**The outward shift of the neighbours and maximum shift of a host atom of oxygen vacancies in crystals that contain oxygen**

This table covers 7 oxygen vacancies in crystals that contain oxygen. Their outward shift of the neighbours and maximum shift of a host atom were obtained from calculations with MACE-MPA-0+D3(BJ) in MACE.

\begin{tabular}{lrrrr}
\hline
crystal & crystal structure & defect & mean outward shift of neighbours (Å) & max. shift of a host atom (Å) \\
\hline
TiSnPb2O6 & Amm2 & O vacancy (site 5 of 5), cell of 29 atoms & -0.35 & 0.69 \\
Ti2SO & Imm2 & O vacancy, cell of 31 atoms & 0.17 & 0.29 \\
YNbO4 & P2\_1 & O vacancy (site 4 of 4), cell of 23 atoms & 0.07 & 0.21 \\
Ba2TiSnO6 & Amm2 & O vacancy (next to 1 Sn and 1 Ti), cell of 39 atoms & 0.10 & 0.21 \\
BaLaAlO4 & I4mm & O vacancy (site 1 of 3), cell of 34 atoms & 0.21 & 0.21 \\
ZrHf3O8 & Amm2 & O vacancy (site 5 of 6), cell of 23 atoms & 0.08 & 0.20 \\
SrTiO3 & cubic perovskite & O vacancy, cell of 39 atoms & 0.09 & 0.11 \\
\hline
\end{tabular}

In these crystals, the outward shift of the neighbours and the maximum shift of a host atom do not appear to be related in any clear way.